The Debye temperature, shear modulus and bulk modulus of crystals that contain vanadium

With LDA in CP2K, the Debye temperature, shear modulus and bulk modulus were calculated for 8 crystals that contain vanadium, and the table collects the results.

| crystal | elastic Debye temperature (K) | shear modulus (GPa) | bulk modulus (GPa) |
|---|---|---|---|
| Y2VAsO8 (I-4m2) | 493.59 | 55.9 | 152.66 |
| VCo2Si2 (I4/mmm) | 534.72 | 84.5 | 213.63 |
| VB (rock salt) | 856.82 | 164.1 | 262.84 |
| VSi2 (P6_422) | 827.78 | 164.5 | 193.08 |
| VSi2 (P6_222) | 827.86 | 164.5 | 193.14 |
| VN (rock salt) | 872.94 | 184.5 | 363.90 |
| TiVCN (P4/mmm) | 985.72 | 224.0 | 327.79 |
| VC (rock salt) | 1016.70 | 243.6 | 349.73 |

In the table, the highest bulk modulus belongs to VN (363.90 GPa) and the lowest bulk modulus to Y2VAsO8 (152.66 GPa). On the whole, the bulk modulus rises with the Debye temperature, though not in every case. The tendency does not hold for VSi2 (P6_422) and VCo2Si2: the Debye temperature of VSi2 (P6_422) is higher (827.78 K against 534.72 K), but its bulk modulus, 193.08 GPa, is lower than that of VCo2Si2, 213.63 GPa. Although the Debye temperature of VB (856.82 K) is close to that of VN (872.94 K), their bulk modulus differs clearly: 262.84 GPa against 363.90 GPa.